**Mean nearest-neighbour distance and density of crystals of space group P4mm**

The values in this table were calculated, not taken from elsewhere: mean nearest-neighbour distance and density for 9 crystals of space group P4mm, from LDA runs in CP2K. I took the mean atomic mass directly from the formula, as it did not come out of the calculations.

```
crystal      mean nearest-neighbour distance (Å)  density (g/cm³)  mean atomic mass (u)
Mg2Co3Ni3C2                                 2.00            6.883                 42.55
Zn3Sn5O8                                    2.11            5.918                 57.36
ScBiO3                                      2.04            7.248                 60.39
CoBiO3                                      1.95            9.579                 63.18
MgPbO2                                      2.08            6.540                 65.88
Ti2CuAg                                     2.64            7.542                 66.79
Rb2Ca2SbAs                                  3.15            3.505                 74.63
CsRbAgBiBr6                                 2.93            4.887                101.47
Sn2TeSe                                     3.00            7.084                111.00
```

Crystals with a larger mean nearest-neighbour distance mostly had a higher mean atomic mass as well. One exception was Zn3Sn5O8: its mean nearest-neighbour distance was larger than that of CoBiO3 (2.11 Å against 1.95 Å), yet its mean atomic mass was lower (57.36 u against 63.18 u). Of all the crystals in the table, Rb2Ca2SbAs came out with the largest mean nearest-neighbour distance, 3.15 Å, while CoBiO3 came out with the smallest mean nearest-neighbour distance, 1.95 Å.